### Computed distance to the site's neighbours, substitution energy and density of states near the Fermi level of germanium-doped crystals

Here we gather the calculated distance to the site's neighbours, substitution energy and density of states near the Fermi level of 11 germanium-doped crystals. Every value was obtained with r2SCAN+SOC using the unnamed code.

| crystal | crystal structure | defect | mean distance to neighbours (Å) | substitution energy (eV) | DOS within 0.4 eV of the Fermi level (states/eV per atom) |
|---|---|---|---|---|---|
| In2Pt | antifluorite | Ge-doped, cell of 24 atoms | 2.647 | 0.61 | 0.407 |
| AlCo | CsCl type | Ge-doped, cell of 32 atoms | 2.425 | 1.24 | 0.528 |
| Pd5SnP | P4/mmm | Ge-doped, cell of 28 atoms | 2.803 | 0.69 | 0.393 |
| AlPt | P2_13 | Ge-doped, cell of 32 atoms | 2.614 | 1.72 | 0.114 |
| Nb2GaC | P6_3/mmc | Ge-doped, cell of 32 atoms | 2.972 | 0.13 | 0.400 |
| TiAlCu2 | Heusler | Ge-doped, cell of 32 atoms | 2.622 | 0.92 | 0.438 |
| YC2 | I4/mmm | Ge-doped, cell of 24 atoms | 1.805 | 2.25 | 0.258 |
| Nb3Si | Pm-3n | Ge-doped, cell of 32 atoms | 2.880 | 0.29 | 1.013 |
| BaCu6As2 | P4/mmm | Ge-doped, cell of 36 atoms | 2.439 | 0.87 | 0.296 |
| NbN | WC type | Ge-doped, cell of 36 atoms | 2.356 | 5.10 | 0.227 |
| MoSi2 | I4/mmm | Ge-doped, cell of 27 atoms | 2.640 | 0.70 | 0.096 |

The two ends of the table in substitution energy are Ge-doped NbN, with 5.10 eV, and Ge-doped Nb2GaC, with 0.13 eV, the former having the highest substitution energy and the latter the lowest substitution energy. As a tendency, the crystals whose distance to the site's neighbours is larger show a lower substitution energy, even if a few do not fit. A counterexample is provided by Ge-doped Pd5SnP, whose distance to the site's neighbours of 2.803 Å is larger than the 2.647 Å of Ge-doped In2Pt, while its substitution energy (0.69 eV) is nevertheless higher than the 0.61 eV of Ge-doped In2Pt.